# Table of elastic constant C33 and maximum zone-centre phonon frequency without LO shift for crystals of space group P3m1

Listed are 16 crystals of space group P3m1 with their elastic constant C33 and maximum zone-centre phonon frequency without LO shift, as calculated by SevenNet-0 in SevenNet 0.13.0.

| crystal | C33 (GPa) | max. phonon at Γ, no LO shift (cm⁻¹) |
|---|---|---|
| Ag2AuSn | 112.96 | 143 |
| Al4InBN6 | 414.37 | 1115 |
| CuAgCl2 | 76.74 | 253 |
| InAgAuPd | 155.04 | 180 |
| MgMnO2 | 167.95 | 542 |
| SiGe | 131.57 | 368 |
| CrMoN2 | 685.27 | 633 |
| Ni3Si5Sb | 164.95 | 371 |
| Zr4Hf2B5C | 240.31 | 584 |
| Mn2HgTe2Se | 70.73 | 186 |
| TaMo3CN3 | 438.22 | 722 |
| Co3Pt4Sn4 | 208.05 | 193 |
| EuZn2AsP | 87.75 | 245 |
| Mg4HfGeO8 | 270.13 | 750 |
| LaLuO3 | 143.74 | 515 |
| CoNiIrSi6 | 223.22 | 378 |

The maximum zone-centre phonon frequency without LO shift and the elastic constant C33 tend to rise together, with a higher maximum zone-centre phonon frequency without LO shift usually accompanied by a higher elastic constant C33. One departure from this is found for CuAgCl2 compared with InAgAuPd. The maximum zone-centre phonon frequency without LO shift is higher for CuAgCl2 (253 cm⁻¹ against 180 cm⁻¹), but the elastic constant C33 is lower (76.74 GPa against 155.04 GPa).